**Band gap and electron affinity of films that contain indium**

We calculated band gap and electron affinity for 17 films that contain indium with PBE, using SIESTA, and put the results in the table below. The structures themselves were relaxed beforehand with PBEsol.

```
crystal,crystal structure,film,band gap (eV),electron affinity (eV)
GaInS3(11-20),R3c,9.5 Å,1.059,5.274
GaInO3(100),C2/m,6.4 Å,1.988,4.696
AlInO3(11-20),R3c,10.3 Å,1.883,4.694
GaIn2P3(100),I-4m2,6.1 Å,0.414,4.667
ScGa2InO6(10-10),P-3m1,5.7 Å,2.164,4.439
GaInN2(010),Pmc2_1,17.5 Å,0.580,4.342
In2SbAs(11-20),R3m,6.7 Å,0.291,4.324
InAlN2(11-20),P3m1,8.3 Å,1.099,4.061
GaInBi2(11-20),P3m1,6.9 Å,0.301,3.940
InBP2(11-20),R3m,5.4 Å,0.206,3.901
GaInAs2(11-20),R3m,8.3 Å,1.183,3.711
GaIn2Sb3(11-20),P3m1,9.0 Å,0.773,3.674
ScAlInN3(11-20),P3m1,7.8 Å,0.371,3.472
ScInN2(110),P4/mmm,9.1 Å,0.178,3.471
In2AsP(11-20),P3m1,4.2 Å,1.940,3.414
Sc3AlInN5(110),I4mm,6.7 Å,0.994,2.637
YSc2InN4(100),I-4m2,4.6 Å,1.076,2.219
```

Sorting by band gap doesn't put electron affinity in any recognisable order here.